## Films with (11-20) faces: ionisation energy, electron affinity and minimum direct gap

The values of ionisation energy, electron affinity and minimum direct gap in the table come from PBE0@PBE calculations in GPAW on 8 films with (11-20) faces. Before these calculations, we relax the crystal structures with PBEsol.

| crystal | crystal structure | film | ionisation energy (eV) | electron affinity (eV) | minimum direct gap (eV) |
|---|---|---|---|---|---|
| Al2GaAs3(11-20) | P3m1 | 6.0 Å | 5.992 | 4.484 | 1.8 |
| AlBAs2(11-20) | R3m | 9.2 Å | 5.609 | 4.005 | 2.1 |
| BaHfS3(11-20) | P3m1 | 6.7 Å | 6.411 | 2.701 | 3.7 |
| AlGa2AsP2(11-20) | P3m1 | 3.9 Å | 6.389 | 3.096 | 3.4 |
| AlGaSbP(11-20) | R3m | 8.2 Å | 5.650 | 3.578 | 2.4 |
| KBrO3(11-20) | – | 12 Å, O at the surface | 7.938 | 1.638 | 6.3 |
| ZnCdSeS(11-20) | R3m | 6.1 Å | 6.841 | 3.309 | 3.5 |
| Ga3AlN4(11-20) | P3m1 | 6.3 Å | 7.132 | 3.092 | 4.1 |

Of all entries, KBrO3(11-20) has the highest ionisation energy, at 7.938 eV, and AlBAs2(11-20) has the lowest, at 5.609 eV. A higher ionisation energy tends to go with a larger minimum direct gap in this set. One exception involves Al2GaAs3(11-20) and AlBAs2(11-20). The ionisation energy of Al2GaAs3(11-20) is higher (5.992 eV against 5.609 eV), but its minimum direct gap is smaller (1.8 eV against 2.1 eV). The mean ionisation energy reaches 6.154 eV among the 5 crystals that contain aluminium and 7.063 eV among the rest.